# Calculated longitudinal speed of sound, effective electron mass and formation energy of crystals of space group P2/m

I run PBEsol calculations in GPAW for 12 crystals of space group P2/m, and the table shows the resulting longitudinal speed of sound, effective electron mass and formation energy. The mean atomic mass is taken from the formula, not from the calculations.

```
crystal    longitudinal speed of sound (km/s)  electron mass (mₑ)  formation energy (eV/atom)  mean atomic mass (u)
ScAlIn2N4                                7.40               0.165                       -0.66                 44.70
MgAlSe2I                                 3.72               0.193                       -0.74                 67.23
LuScIn2N4                                6.23               0.244                       -0.89                 63.20
YSc2InN4                                 7.82               0.269                       -1.42                 43.71
YScIn2N4                                 6.77               0.280                       -0.88                 52.44
Mg4ZnCdO6                                7.33               0.289                       -2.21                 30.92
YAl2InN4                                 7.88               0.306                       -0.94                 39.21
Hf2GeSnO8                                6.68               0.350                       -2.59                 56.36
Hf2SiGeO8                                7.31               0.427                       -2.75                 48.81
KYSO                                     5.55               0.491                       -2.26                 44.02
LuYF6                                    5.15               0.538                       -4.05                 47.23
FeSeS                                    6.88               1.844                       -0.55                 55.63
```

The longitudinal speed of sound is highest for YAl2InN4, at 7.88 km/s, and lowest for MgAlSe2I, at 3.72 km/s. The mean atomic mass and the longitudinal speed of sound mostly run against each other. A higher mean atomic mass usually comes with a lower longitudinal speed of sound. Compare FeSeS with KYSO. The mean atomic mass is 55.63 u for FeSeS and 44.02 u for KYSO. The longitudinal speed of sound is 6.88 km/s and 5.55 km/s. So FeSeS has the higher mean atomic mass and yet the higher longitudinal speed of sound.